Density and mean nearest-neighbour distance results for crystals that contain antimony

Calculations with MACE-MPA-0 in MACE were carried out for 14 crystals that contain antimony. The table lists the resulting density and mean nearest-neighbour distance. The mean atomic mass column was taken from the formula, not from the calculations.

| crystal | density (g/cm³) | mean nearest-neighbour distance (Å) | mean atomic mass (u) |
|---|---|---|---|
| Na4Mg4Sb3P (Cm) | 2.6 | 2.80 | 49 |
| AlBSbP (I2_12_12_1) | 4.1 | 2.21 | 48 |
| GeSb2Te2S2 (Cm) | 4.8 | 2.58 | 91 |
| In4SbP3 (P-43m) | 4.8 | 2.64 | 84 |
| Li2Ni3SbO8 (R-3m) | 5.0 | 1.94 | 31 |
| GeBiSbS4 (I-4m2) | 5.2 | 2.75 | 76 |
| SrSb2O6 (P-31m) | 5.2 | 2.08 | 47 |
| Cd2Ge2Sb3P (C2) | 5.3 | 2.54 | 96 |
| ZnCdSn2Sb4 (Ama2) | 5.5 | 2.72 | 113 |
| SbO2 (P4_2/mnm) | 6.1 | 2.15 | 51 |
| Nb5Sb4 (I4/m) | 8.2 | 2.82 | 106 |
| In2Au4Pd3Sb3 (P3m1) | 9.9 | 2.75 | 142 |
| Co2Au4Pd3Sb3 (P3m1) | 10.9 | 2.60 | 133 |
| InAu2Sb (P2_1/m) | 11.4 | 2.84 | 158 |

Crystals with a higher mean atomic mass generally had a higher density as well. Against the tendency, Na4Mg4Sb3P shows a higher mean atomic mass than Li2Ni3SbO8 (49 u vs. 31 u), while its density is lower (2.6 g/cm³ vs. 5.0 g/cm³). Na4Mg4Sb3P was the less dense of the two even though its atoms were heavier. Each atom took up more room, 31.024 Å³ against 10.444 Å³ for Li2Ni3SbO8, and since density is mean atomic mass over volume per atom, this accounted for the difference. The tendency also failed for GeSb2Te2S2 compared with SrSb2O6. The mean atomic mass was higher for GeSb2Te2S2, at 91 u against 47 u for SrSb2O6, and yet the density of GeSb2Te2S2, at 4.8 g/cm³, was lower than the 5.2 g/cm³ of SrSb2O6. The density ranking was explained by volume. GeSb2Te2S2 had heavier atoms than SrSb2O6 but each occupied more space (31.100 Å³ against 15.040 Å³), and density is mean atomic mass over volume per atom. Of all entries, InAu2Sb had the highest density (11.4 g/cm³) and Na4Mg4Sb3P the lowest (2.6 g/cm³).